## A table of iron-doped crystals with their change in volume per atom and substitution energy

Here are 16 iron-doped crystals together with their change in volume per atom and substitution energy. These values are calculated, not measured: the method is PET-OMat-S, and the program is UPET.

| crystal | crystal structure | defect | change in volume (%) | substitution energy (eV) |
|---|---|---|---|---|
| W2B | I4/mcm | Fe-doped, −2% biaxial strain in the (001) plane, cell of 24 atoms | -1.1 | 0.0 |
| Au | fcc | Fe-doped, cell of 27 atoms | -0.9 | 0.5 |
| AgGaS2 | I-42d | Fe-doped, cell of 32 atoms | -0.5 | 1.2 |
| PtTe2 | CdI2 type | Fe-doped, cell of 27 atoms | -1.1 | 1.0 |
| BaIn9Ir2 | P6/mmm | Fe-doped, cell of 24 atoms | -1.2 | 0.9 |
| Cs2PtI6 | Fm-3m | Fe-doped, cell of 36 atoms | -1.2 | 0.7 |
| NiSbS | P2_13 | Fe-doped, cell of 24 atoms | -1.1 | 0.1 |
| MgAuPd6 | P4/mmm | Fe-doped, cell of 32 atoms | -0.3 | 0.1 |
| Pd3Ru3Re2 | C2/m | Fe-doped, cell of 32 atoms | -0.4 | 0.1 |
| In2AsP | P3m1 | Fe-doped, cell of 36 atoms | -1.8 | 1.5 |
| LiPd2Sn | Heusler | Fe-doped, cell of 32 atoms | -0.6 | 1.7 |
| AlCo2Si2 | P-3m1 | Fe-doped, cell of 45 atoms | 0.1 | 0.4 |
| MnZnS2 | P3m1 | Fe-doped, cell of 36 atoms | -0.7 | 0.9 |
| Ti3Ir | Pm-3n | Fe-doped, cell of 32 atoms | -0.7 | 2.1 |
| PdPt3Si4 | Pm | Fe-doped, cell of 32 atoms | -1.6 | 0.4 |
| Al3NiPt | P3m1 | Fe-doped, cell of 30 atoms | -1.2 | 2.0 |

Comparing substitution energy with change in volume per atom, we find no clear relation between the two in this table. If we sort by change in volume per atom, Fe-doped AlCo2Si2 comes out on top with 0.1 % and Fe-doped In2AsP ends up last with -1.8 %. The 4 crystals that contain platinum have a mean change in volume per atom of -1.3 %. For the others, the mean is -0.8 %. We treat the defects as neutral and take the energies for atoms exchanged with the pure elements.